# Computed band gap and ionisation energy of selected films with (11-20) faces

The table below lists the band gap and ionisation energy of 9 films with (11-20) faces. All values were calculated with HSE06 in VASP. Before these calculations, the structures were relaxed with a different method, r2SCAN.

```
crystal           crystal structure             film  band gap (eV)  ionisation energy (eV)
TiSiC2(11-20)                  P3m1            6.5 Å          1.606                    4.56
ZnGeN2(11-20)                   R3m            6.4 Å          1.824                    6.29
ZnHgSe2(11-20)                  R3m            6.2 Å          2.038                    6.09
Al4GaAsP4(11-20)                R3m            7.8 Å          2.038                    6.06
Al3SbAs2(11-20)                P3m1            4.1 Å          2.525                    5.96
SiSn(11-20)                wurtzite  6.3 Å, H-capped          2.621                    5.45
ZnCdO2(11-20)                   R3m            3.4 Å          2.919                    6.36
MgTe(11-20)                wurtzite            6.9 Å          3.479                    6.34
MgZnO2(11-20)                  P3m1            8.2 Å          3.781                    6.79
```

The ionisation energy ranges from 4.56 eV for TiSiC2(11-20) to 6.79 eV for MgZnO2(11-20). In most cases, a larger band gap goes together with a higher ionisation energy. SiSn(11-20) is an exception to this trend: its band gap is larger than that of ZnGeN2(11-20) (2.621 eV against 1.824 eV), yet its ionisation energy is lower (5.45 eV against 6.29 eV).